What follows is a table of formation energy, density and mean nearest-neighbour distance for 12 crystals that contain silicon, computed with PBEsol in VASP. Only the mean atomic mass is not a calculated value here. It is taken from the formula of each crystal.

```
crystal             formation energy (eV/atom)  mean atomic mass (u)  density (g/cm³)  mean nearest-neighbour distance (Å)
Pt8SiGe3 (Pmm2)                        −0.3051                150.55            16.48                               2.4607
Cs2SiTe4 (P-1)                         −0.5932                114.90             4.50                               2.8720
CoPtSi2 (P4mm)                         −0.5662                 77.55            10.15                               2.3373
CoW3Si8 (Immm)                         −0.3457                 69.59             8.85                               2.5374
Si3Ge2Sn2PbC4 (P1)                      0.6164                 60.18             5.99                               2.0537
Zr3HfSi4S4 (I4mm)                      −1.3256                 57.73             5.82                               2.5837
HfTiNbVSi8 (Cm)                        −0.5310                 49.57             5.74                               2.4840
WSiGe2O8 (Cmm2)                        −1.9683                 40.43             6.93                               1.8528
CuSi4 (Ccce)                            0.1829                 35.18             4.09                               2.4195
Zr2SiGeO8 (C2/m)                       −2.7662                 34.26             5.32                               1.8739
ZrSiN2O (Cm)                           −1.8254                 32.66             3.81                               1.7776
SiGeO4 (C222_1)                        −2.2725                 27.45             3.11                               1.6490
```

Of the crystals in the table, Pt8SiGe3 has the highest density (16.48 g/cm³) and SiGeO4 the lowest density (3.11 g/cm³). There is a tendency for a higher mean atomic mass to go with a higher density. It is a tendency, not a strict rule. The tendency does not hold for Cs2SiTe4 and WSiGe2O8. Although Cs2SiTe4 has a higher mean atomic mass (114.90 u against 40.43 u), its density (4.50 g/cm³) is lower than that of WSiGe2O8 (6.93 g/cm³). Although the atoms of Cs2SiTe4 are heavier than those of WSiGe2O8, Cs2SiTe4 is less dense. Each atom takes up more room, 42.44 Å³ against 9.69 Å³, and because density is mean atomic mass divided by volume per atom, that difference outweighs the larger mass.